The table below collects the calculated density of states near the Fermi level, density and mean nearest-neighbour distance of 8 crystals of two elements, obtained with revPBE in GPAW 26.7.0. Only the mean atomic mass was not calculated, since it follows directly from the formula.

| crystal | DOS within 0.2 eV of the Fermi level (states/eV per atom) | density (g/cm³) | mean nearest-neighbour distance (Å) | mean atomic mass (u) |
|---|---|---|---|---|
| TaW2 (I4/mmm) | 0.401 | 17.987 | 2.777 | 183 |
| Al2Cu (CdI2 type) | 0.276 | 4.326 | 2.602 | 39 |
| AlNi (Amm2) | 0.508 | 5.607 | 2.487 | 43 |
| Al2Pt (CdI2 type) | 0.357 | 8.643 | 2.638 | 83 |
| InRh (CsCl type) | 0.603 | 10.459 | 2.821 | 109 |
| HfC (NiAs type) | 0.230 | 11.697 | 2.386 | 95 |
| Ge3Sn4 (C2/m) | 0.481 | 6.314 | 2.946 | 99 |
| Ta4Ge3 (C2/m) | 0.657 | 12.267 | 2.632 | 135 |

With 17.987 g/cm³, TaW2 has the highest density in the table, and Al2Cu has the lowest, at 4.326 g/cm³. Broadly, the mean atomic mass and the density move in the same direction: the higher the one, the higher the other, with some exceptions. Against this tendency, InRh has a higher mean atomic mass than HfC (109 u against 95 u) but a lower density (10.459 g/cm³ against 11.697 g/cm³). Compared with HfC, InRh has the heavier atoms, yet its volume per atom of 17.28 Å³, against 13.52 Å³, is enough to make it the less dense of the two. On average, the density is 6.192 g/cm³ for the 3 crystals that contain aluminium, against 11.745 g/cm³ for the rest. Volumes from revPBE are usually slightly larger than measured ones, which makes the densities slightly too low.